Here we look at 8 films with (001) faces. For each one, the table gives the density of states near the Fermi level, mean nearest-neighbour distance and net spin moment per atom, calculated with PBEsol using VASP 6.6.1.

| crystal | crystal structure | film | DOS within 0.2 eV of the Fermi level (states/eV per atom) | mean nearest-neighbour distance (Å) | net moment per atom (μB) |
|---|---|---|---|---|---|
| Fe3CoB4(001) | – | 8 Å, Co at the surface | 0.7 | 1.899 | 0.6 |
| FeB(001) | Cmcm | 8.9 Å | 0.8 | 1.935 | 0.6 |
| Fe2C(001) | Pnnm | 7.0 Å | 0.9 | 1.869 | 1.1 |
| Fe2Co(001) | Fmmm | 5.9 Å | 1.0 | 2.391 | 2.4 |
| Fe2Ni(001) | Cmcm | 5.1 Å | 1.1 | 2.414 | 2.1 |
| CoPt(001) | C2/m | 8.8 Å | 1.2 | 2.530 | 1.2 |
| Fe(001) | bcc | 8.4 Å | 1.4 | 2.411 | 2.5 |
| Ni5Pd(001) | P2/m | 18.3 Å | 1.7 | 2.457 | 0.6 |

There is a tendency in the table: where the mean nearest-neighbour distance is larger, the density of states near the Fermi level is usually higher as well. It is a tendency, not a strict law, so some crystals may not follow it. Fe3CoB4(001) does not follow this pattern. Its mean nearest-neighbour distance of 1.899 Å is larger than the 1.869 Å of Fe2C(001), yet its density of states near the Fermi level, 0.7 states/eV per atom, is lower than that of Fe2C(001) (0.9 states/eV per atom). Of all the crystals in the table, CoPt(001) has the largest mean nearest-neighbour distance, at 2.530 Å, and Fe2C(001) has the smallest mean nearest-neighbour distance, at 1.869 Å.